# Results for calcium-doped crystals that contain oxygen: change in volume per atom and maximum gap near the Fermi level

The table below lists the change in volume per atom and maximum gap near the Fermi level of 9 calcium-doped crystals that contain oxygen. All values were calculated with r2SCAN in VASP 6.6.1.

```
crystal    crystal structure                      defect  change in volume (%)  max. gap near the Fermi level (eV)
LaNbO4                I4_1/a  Ca-doped, cell of 24 atoms                  -1.5                               4.604
SrO                rock salt  Ca-doped, cell of 32 atoms                  -1.2                               3.762
Sr2ZrTiO6               I4/m  Ca-doped, cell of 40 atoms                  -0.7                               3.144
SrTiO3      cubic perovskite  Ca-doped, cell of 40 atoms                  -0.5                               2.269
Na2TaO3                 C2/m  Ca-doped, cell of 36 atoms                   0.6                               2.548
InGaZnO4                 R3m  Ca-doped, cell of 28 atoms                   1.1                               2.080
NiO                     R-3m  Ca-doped, cell of 28 atoms                   3.1                               2.180
SnO2                P4_2/mnm  Ca-doped, cell of 24 atoms                   3.7                               2.046
LiNbO2              P6_3/mmc  Ca-doped, cell of 32 atoms                   3.9                               1.819
```

The change in volume per atom ranges from -1.5 % for Ca-doped LaNbO4 to 3.9 % for Ca-doped LiNbO2. In this table, a larger change in volume per atom mostly goes along with a smaller maximum gap near the Fermi level. One exception is Ca-doped Na2TaO3 compared with Ca-doped SrTiO3: its change in volume per atom is larger, 0.6 % against -0.5 %, but its maximum gap near the Fermi level of 2.548 eV is larger than the 2.269 eV of Ca-doped SrTiO3. Among the crystals, 3 contain strontium. Their mean change in volume per atom is -0.8 %, compared with 1.8 % for the remaining ones.